Listed: 7 crystals of space group P-6m2, with their effective electron mass and band gap from PBEsol calculations in GPAW 26.7.0. Structures: relaxed with rev-vdW-DF2 before these calculations. The column of mean atomic mass is derived from the formula alone.

| crystal | electron mass (mₑ) | band gap (eV) | mean atomic mass (u) |
|---|---|---|---|
| Al2PN | 0.2 | 0.4 | 25 |
| MgPbSeS | 0.4 | 1.0 | 86 |
| WMoTe4 | 0.5 | 0.7 | 132 |
| W3MoTe8 | 0.5 | 0.7 | 139 |
| In2PI | 0.5 | 0.3 | 97 |
| In2PBr | 0.6 | 0.4 | 85 |
| BN | 0.8 | 4.2 | 12 |

Effective electron mass and band gap appear unrelated in these data. Of the crystals, 3 contain phosphorus. Their mean band gap is 0.4 eV, against 1.6 eV for the others.